Mean nearest-neighbour distance and band gap for a set of crystals that contain aluminium

With LDA in GPAW 26.7.0, the mean nearest-neighbour distance and band gap were calculated for 15 crystals that contain aluminium. The table collects the results.

```
crystal       structure  mean nearest-neighbour distance (Å)  band gap (eV)
AlGa3Sb4          P-43m                               2.6222          0.395
GaAlN2              R3m                               1.8970          2.839
AlAu2            I4/mmm                               2.7079          0.000
YAlO3              R-3c                               1.9394          5.132
AlBAsN             P3m1                               1.7785          0.510
Al4CuRh            I422                               2.5207          0.000
GaAl3N4           P-4m2                               1.8926          3.214
AlIn3As3P          P3m1                               2.5031          0.277
AlCoCu     half-Heusler                               2.3428          0.000
ScAl          CsCl type                               2.8642          0.000
AlP         zinc blende                               2.3541          1.423
HfAlAu2         Heusler                               2.8133          0.000
ScAl2            P6/mmm                               2.6873          0.000
Al8Cu3Rh             C2                               2.4742          0.000
AlGa2Sb3          I-4m2                               2.6233          0.476
```

Sorting by band gap brings out a trend: the mean nearest-neighbour distance is mostly smaller where the band gap is larger, even if not in every case. Against this tendency, AlGa2Sb3 has a larger band gap than AlCoCu (0.476 eV against 0.000 eV) but a larger mean nearest-neighbour distance (2.6233 Å against 2.3428 Å). Likewise, AlGa3Sb4 has a larger band gap than Al8Cu3Rh (0.395 eV and 0.000 eV, respectively), while its mean nearest-neighbour distance is larger than that of Al8Cu3Rh (2.6222 Å against 2.4742 Å). A mean band gap of 2.188 eV is found for the 3 crystals that contain nitrogen, and one of 0.642 eV for all others.